**Crystals of space group Cmmm: maximum zone-centre phonon frequency without LO shift, formation energy and volume per atom**

For 8 crystals of space group Cmmm, the maximum zone-centre phonon frequency without LO shift, formation energy and volume per atom were calculated with PET-MAD-S 1.6 using UPET, and the results are given below.

| crystal | max. phonon at Γ, no LO shift (cm⁻¹) | formation energy (eV/atom) | volume per atom (Å³) |
|---|---|---|---|
| Sr3PbF8 | 341.95 | -3.856 | 16.49 |
| ZrTi2NbN4 | 590.04 | -1.735 | 10.59 |
| Ta2Nb2CN3 | 756.71 | -1.072 | 10.94 |
| La3Ge7 | 188.66 | -0.597 | 23.36 |
| Al3Cu2Ir | 339.96 | -0.511 | 13.11 |
| TiNbAl6 | 364.70 | -0.452 | 15.67 |
| NbW | 197.45 | -0.043 | 16.92 |
| TaNb3W4 | 192.29 | -0.023 | 16.99 |

As a tendency, the volume per atom was smaller for crystals with a higher maximum zone-centre phonon frequency without LO shift. One exception was Sr3PbF8: its maximum zone-centre phonon frequency without LO shift was higher than that of Al3Cu2Ir (341.95 cm⁻¹ against 339.96 cm⁻¹), yet its volume per atom was larger (16.49 Å³ against 13.11 Å³).